# Crystals of space group Cm that contain selenium and their calculated longitudinal speed of sound, Young's modulus and transverse speed of sound

The table lists the longitudinal speed of sound, Young's modulus and transverse speed of sound of 11 crystals of space group Cm that contain selenium. All values were calculated with MACE-MPA-0 in MACE.

| crystal | longitudinal speed of sound (km/s) | Young's modulus (GPa) | transverse speed of sound (km/s) |
|---|---|---|---|
| Cd6TeSe5 | 3.3 | 36 | 1.581 |
| Nb5Se3S | 5.1 | 132 | 2.615 |
| CdCoSe2 | 2.9 | 26 | 1.308 |
| KTlAg6Se4 | 2.4 | 23 | 1.117 |
| Ge2Sn2Te3Se | 2.7 | 33 | 1.470 |
| Zn3CdHg2Se3S3 | 3.6 | 49 | 1.781 |
| Zr2Ti2SeS7 | 4.7 | 64 | 2.656 |
| ZnHg3Se4 | 2.9 | 37 | 1.401 |
| InCoAgSe3 | 3.2 | 33 | 1.472 |
| Cd6TeSe4S | 3.3 | 37 | 1.615 |
| Mg3PbTe2Se2 | 3.2 | 29 | 1.569 |

The highest Young's modulus belongs to Nb5Se3S. The lowest Young's modulus belongs to KTlAg6Se4. The table shows a tendency. The Young's modulus mostly grows with the transverse speed of sound. Mg3PbTe2Se2 and ZnHg3Se4 form an exception. Mg3PbTe2Se2 has the higher transverse speed of sound of the two, with 1.569 km/s against 1.401 km/s. Its Young's modulus, however, is lower, with 29 GPa against 37 GPa. Nb5Se3S has a transverse speed of sound of 2.615 km/s, close to the 2.656 km/s of Zr2Ti2SeS7. Its Young's modulus of 132 GPa is clearly apart from the 64 GPa of Zr2Ti2SeS7. Of the crystals in the table, 4 contain sulfur. For these, the Young's modulus averages 70 GPa. For the rest, it averages 31 GPa. These results say nothing about whether each crystal can be made. Some are known only from calculations.